The table lists the distance to the site's neighbours and change in volume per atom of 12 point defects in crystals that contain sulfur, calculated with PET-MAD-S 1.6 in UPET.

```
crystal      crystal structure                      defect  mean distance to neighbours (Å)  change in volume (%)
Li2GePbS4                I-42m  Al-doped, cell of 32 atoms                             2.24                   0.8
Co2CuS4                 spinel                     12.5% P                             2.25                  −0.4
Mg3Zn4CdS8                  Pm                      25% Al                             2.33                   0.8
AlAgS2                    P3m1                    12.5% Se                             2.49                   2.2
Mg2Zn4Te3S3                 Cm  Ga-doped, cell of 36 atoms                             2.53                   0.6
Ta3S5                       P1  Cl-doped, cell of 32 atoms                             2.53                  −0.2
Zn2SeS                    P3m1                    11.1% Cl                             2.57                   0.2
ZnS                   wurtzite  Br-doped, cell of 36 atoms                             2.63                   1.8
Mg2Hg2SeS3                Fmm2  Sb-doped, cell of 32 atoms                             2.71                   2.2
Pb5Se2S3                  R-3m                      20% Ag                             2.80                  −7.1
CdPb4SeS4                   Cm                     8.33% P                             2.86                  −0.3
Sn4Se5S3                    Cm  Br-doped, cell of 24 atoms                             2.90                   2.2
```

The 3 crystals that contain lead have a mean change in volume per atom of −2.2 %, the others one of 1.0 %. The change in volume per atom and the distance to the site's neighbours show no consistent connection here.